### Computed maximum zone-centre phonon frequency without LO shift and heat capacity at 300 K of crystals that contain ruthenium

Calculations with PET-OMAD-S, performed in UPET 0.3.1, yield the maximum zone-centre phonon frequency without LO shift and heat capacity at 300 K of the 14 crystals that contain ruthenium listed below.

```
crystal    structure  max. phonon at Γ, no LO shift (cm⁻¹)  isobaric heat capacity at 300 K (J/(K·mol of atoms))
GaRu       CsCl type                                   221                                                    24
In2Ru           Fddd                                   223                                                    25
RuSi       CsCl type                                   241                                                    23
IrRu           P-3m1                                   259                                                    24
RuSe2           Pnnm                                   275                                                    23
AlRu2Mo      Heusler                                   310                                                    23
Ti2RuMo       P4/mmm                                   318                                                    23
Ti2AlRu       P4/mmm                                   328                                                    23
AlRu       NiAs type                                   370                                                    23
Al3CoNiRu       P4mm                                   381                                                    22
RuP2            Pnnm                                   508                                                    21
ZrNiRuSi2      I-4m2                                   508                                                    22
TiNiRuSi2      I-4m2                                   557                                                    22
HfPdRuSi2      I-4m2                                   588                                                    22
```

The heat capacity at 300 K and the maximum zone-centre phonon frequency without LO shift tend to move in opposite directions across the table. An exception is HfPdRuSi2 compared with RuP2. Although HfPdRuSi2 has the higher heat capacity at 300 K, 22 J/(K·mol of atoms) against 21 J/(K·mol of atoms), its maximum zone-centre phonon frequency without LO shift of 588 cm⁻¹ is higher than the 508 cm⁻¹ of RuP2.

It should be kept in mind that these calculations say nothing about whether all of the crystals can be made. Several of them exist only on paper.